Table: effective electron mass and minimum direct gap of crystals that contain zinc

We calculated effective electron mass and minimum direct gap for 20 crystals that contain zinc. The method was mBJ and the program was VASP. The results are collected in the table below. The crystal structures were relaxed beforehand with PBEsol, a different method from the one used for these values. Unlike the other columns, the mean atomic mass was not computed. It is simply read off from the formula.

| crystal | structure | electron mass (mₑ) | minimum direct gap (eV) | mean atomic mass (u) |
|---|---|---|---|---|
| ZnHgSe2 | P3m1 | 0.115 | 1.01 | 105.98 |
| ZnTe | R3m | 0.163 | 2.57 | 96.49 |
| ZnPbS2 | P3m1 | 0.567 | 2.16 | 84.17 |
| ZnHgS2 | P3m1 | 0.205 | 1.69 | 82.52 |
| Zn3Hg2SeS4 | Imm2 | 0.211 | 1.72 | 80.45 |
| ZnHgSiSe2S2 | P-4 | 0.279 | 2.26 | 73.73 |
| ZnSe | zinc blende | 0.191 | 2.87 | 72.18 |
| Zn4TeS3 | Cm | 0.273 | 2.27 | 60.66 |
| Zn3In2GeO8 | Cm | 0.336 | 2.51 | 44.74 |
| Zn4SiS6 | Cc | 0.354 | 3.11 | 43.81 |
| MgZn2S3 | P3m1 | 0.300 | 3.90 | 41.87 |
| Zn4SiGeO8 | P3m1 | 0.407 | 4.13 | 35.02 |
| ZnF2 | rutile | 0.565 | 6.58 | 34.46 |
| CaZnO2 | Pmmn | 0.423 | 4.91 | 34.36 |
| Mg3Zn2CdO6 | Cm | 0.418 | 3.33 | 34.34 |
| MgZnGe2O6 | R3 | 0.378 | 4.87 | 33.09 |
| MgZnO2 | Cm | 0.402 | 3.80 | 30.42 |
| Zn2Al3GaO8 | R-3m | 0.399 | 5.47 | 29.24 |
| ZnSi2GeO6 | R3 | 1.251 | 5.40 | 29.02 |
| ScZn2Al3O8 | R-3m | 0.475 | 5.51 | 27.48 |

The effective electron mass and the mean atomic mass tend to move in opposite directions. A crystal with a larger effective electron mass usually has a lower mean atomic mass. Not every pair fits. Compare ZnPbS2 (effective electron mass 0.567 mₑ, mean atomic mass 84.17 u) with MgZn2S3 (effective electron mass 0.300 mₑ, mean atomic mass 41.87 u). The effective electron mass is larger for ZnPbS2, and yet the mean atomic mass is higher.

A further exception comes from ZnF2 and Zn2Al3GaO8. Here ZnF2 has a larger effective electron mass of 0.565 mₑ, while Zn2Al3GaO8 has 0.399 mₑ. Even so, the mean atomic mass of ZnF2 is higher: 34.46 u against 29.24 u. ZnSi2GeO6 has the largest effective electron mass in the table, 1.251 mₑ. At the other end, ZnHgSe2 has the smallest effective electron mass, 0.115 mₑ. For the effective electron mass, a mean of 0.593 mₑ holds for the 4 crystals that contain germanium, and a mean of 0.334 mₑ for the others. A useful pair is ZnPbS2 and ZnF2. Their effective electron mass is almost equal (0.567 mₑ and 0.565 mₑ), but the mean atomic mass is 84.17 u for ZnPbS2 and 34.46 u for ZnF2. These results come from calculations alone. They do not show that all of the crystals can be made, and some have only ever existed on paper.